The following values of the density, band gap, density of states near the Fermi level and volume per atom refer to 13 crystals of space group Cm and were obtained from PBE calculations performed with VASP.

```
crystal        density (g/cm³)  band gap (eV)  DOS within 0.2 eV of the Fermi level (states/eV per atom)  volume per atom (Å³)
Ga4AsN3                    5.7            0.0                                                        0.1                14.421
AlGaInBSb4                 5.2            0.0                                                        0.1                28.419
Si3C2                      3.0            0.0                                                        0.2                11.973
Nb2VN3                     7.5            0.0                                                        0.2                10.229
SiSnC                      4.7            0.0                                                        0.2                18.594
BaNaP6                     3.0            0.0                                                        0.2                23.564
Ag2Bi2Te3S3                5.9            0.0                                                        0.3                31.092
Nb2MoSi4Ge2                6.6            0.0                                                        0.3                14.986
Ta2Nb2CN3                 11.4            0.0                                                        0.3                10.972
Au2As2TeSe2S3              5.5            0.0                                                        0.4                27.836
In4AuSb5                   6.0            0.0                                                        0.4                35.126
SrMg2Al2                   2.4            0.0                                                        0.4                25.992
SrHfSb6                    7.1            0.0                                                        0.5                29.087
```

For this set of crystals, knowing the density of states near the Fermi level gives little indication of the density. The highest density in the table belongs to Ta2Nb2CN3 (11.4 g/cm³), the lowest to SrMg2Al2 (2.4 g/cm³). Separating the 3 crystals that contain niobium from the others gives mean density values of 8.5 g/cm³ and 4.8 g/cm³ respectively. Whether each of these crystals can actually be synthesized is not shown by such calculations. Some are known only as hypothetical structures.